Computed minimum direct gap and effective hole mass of selected crystals of three elements

For 16 crystals of three elements, the table lists minimum direct gap and effective hole mass as calculated at the r2SCAN level in the unnamed plane-wave code. Structural relaxation was done separately, with r2SCAN+rVV10, before these runs. The mean atomic mass needs no calculation. I derived it from the formula of each crystal.

| crystal | minimum direct gap (eV) | mean atomic mass (u) | hole mass (mₑ) |
|---|---|---|---|
| GeBi2Se4 (R3m) | 0.4 | 115.2 | 0.384 |
| ZnPbSe2 (P-6m2) | 0.6 | 107.6 | 1.100 |
| TiPtS4 (C2/m) | 0.6 | 61.9 | 0.834 |
| ScInTe3 (Cmc2_1) | 0.9 | 108.5 | 0.407 |
| Ga2BrN (P-6m2) | 0.9 | 58.3 | 1.302 |
| Mo4Te5S3 (Cm) | 1.1 | 93.2 | 2.179 |
| HfPtS4 (C2/m) | 1.1 | 83.6 | 1.043 |
| W4Te5S3 (Cm) | 1.2 | 122.5 | 1.470 |
| W3MoSe8 (P-6m2) | 1.3 | 106.6 | 0.897 |
| W3MoS8 (P-6m2) | 1.5 | 75.3 | 0.709 |
| PtSnS4 (C2/m) | 1.6 | 73.7 | 0.535 |
| SiPS3 (Pc) | 1.9 | 31.0 | 1.673 |
| SnPS3 (Pc) | 2.3 | 49.2 | 0.749 |
| GePS3 (Pc) | 2.4 | 40.0 | 1.386 |
| ZnMoO4 (C2/c) | 3.2 | 37.6 | 1.440 |
| AlBN2 (Pmm2) | 3.4 | 16.5 | 1.802 |

- The minimum direct gap ranges from 0.4 eV for GeBi2Se4 to 3.4 eV for AlBN2.
- Crystals with a higher mean atomic mass mostly have a smaller minimum direct gap.
- W4Te5S3 goes against this. Its mean atomic mass is higher than that of TiPtS4 (122.5 u against 61.9 u), yet its minimum direct gap is larger (1.2 eV against 0.6 eV).
- Among the 3 entries that contain selenium, the minimum direct gap averages 0.8 eV. The remaining crystals average 1.7 eV.